### Films that contain nitrogen, calculated density of states near the Fermi level and work function

This table holds calculated density of states near the Fermi level and work function for 13 films that contain nitrogen. The method was PBE, and the program was CP2K. Relaxation of the structures preceded these runs and used LDA.

```
crystal         crystal structure    film  DOS within 0.2 eV of the Fermi level (states/eV per atom)  work function (eV)
NbAlN2(11-20)                R-3m   4.3 Å                                                       0.32                3.92
NbW2CN2(11-20)              P-6m2   8.7 Å                                                       0.37                4.56
TiN(001)                rock salt  18.8 Å                                                       0.39                2.77
TiMoN2(10-10)               P-3m1  12.2 Å                                                       0.43                4.09
HfTiN2(010)                  C2/m   6.1 Å                                                       0.45                3.30
Zr2HfN3(10-10)              P-3m1   8.3 Å                                                       0.47                3.79
TaNbN2(11-20)               P-6m2   7.3 Å                                                       0.49                4.30
Hf3CN2(10-10)               P-3m1   5.5 Å                                                       0.49                3.86
RuWN2(11-20)                 P3m1   8.5 Å                                                       0.52                4.56
HfTaN2(11-20)               P-6m2   7.5 Å                                                       0.52                4.06
HfMoCN(11-20)                P3m1   8.8 Å                                                       0.56                3.89
MoN(11-20)               P6_3/mmc   7.0 Å                                                       0.59                4.30
VMoN2(11-20)             P6_3/mmc   5.6 Å                                                       0.86                3.88
```

No clear trend links the density of states near the Fermi level to the work function here. Work function: 3.92 eV for NbAlN2(11-20), 3.89 eV for HfMoCN(11-20). Density of states near the Fermi level: 0.32 states/eV per atom and 0.56 states/eV per atom. Close in the first, clearly apart in the second. The 3 crystals that contain titanium have a mean work function of 3.39 eV. The rest average 4.11 eV.